We calculated the work function and maximum atomic spin moment of 11 single layers that contain sulfur with r2SCAN in VASP. The table collects the results. All crystal structures were relaxed beforehand with PBEsol.

| crystal | work function (eV) | max. spin moment of an atom (μB) |
|---|---|---|
| MnFeP2S6 | 5.327 | 4.306 |
| CrSbS4 | 6.529 | 2.860 |
| TaCrS4 | 5.874 | 2.802 |
| CrBiS4 | 6.551 | 2.701 |
| CrAsS4 | 5.858 | 2.521 |
| Hf2V2Se5S3 | 5.641 | 1.304 |
| ZrHfV2Se5S3 | 5.645 | 1.302 |
| Zr2V2Se5S3 | 5.653 | 1.279 |
| VSnSe2S2 | 5.878 | 1.249 |
| V3SnS8 | 5.949 | 1.228 |
| Mo3Se2S4 | 5.448 | 1.122 |

In this set, the maximum atomic spin moment does not follow the work function in any clear way. CrBiS4 has the largest work function in the table (6.551 eV), and MnFeP2S6 has the smallest work function (5.327 eV). With almost equal work function (5.874 eV vs. 5.878 eV), TaCrS4 and VSnSe2S2 still differ clearly in maximum atomic spin moment (2.802 μB vs. 1.249 μB).